## Computed density of states near the Fermi level, density and lattice parameter a for crystals of the Cu3Au type that contain platinum

Using VASP 6.6.1, r2SCAN+rVV10 calculations were carried out for 12 crystals of the Cu3Au type that contain platinum. The table holds their calculated density of states near the Fermi level, density and lattice parameter a.

```
crystal,DOS within 0.2 eV of the Fermi level (states/eV per atom),density (g/cm³),a (Å)
Fe3Pt,0.966,11.6,3.73
Ni3Pt,1.242,13.1,3.61
PtRu3,0.973,14.9,3.81
ScPt3,0.655,16.7,3.97
ZrPt3,0.151,17.4,4.02
MnPt3,0.702,17.9,3.90
VPt3,0.944,17.9,3.89
Pt3Sn,0.278,18.1,4.02
InPt3,0.722,18.1,4.01
CdPt3,0.882,18.1,4.00
ZnPt3,0.891,18.4,3.89
AgPt3,0.846,18.6,3.96
```

Where the lattice parameter a was larger, the density of states near the Fermi level was usually lower. CdPt3 (lattice parameter a 4.00 Å, density of states near the Fermi level 0.882 states/eV per atom) and MnPt3 (lattice parameter a 3.90 Å, density of states near the Fermi level 0.702 states/eV per atom) did not fit: the crystal with the larger lattice parameter a had the higher density of states near the Fermi level.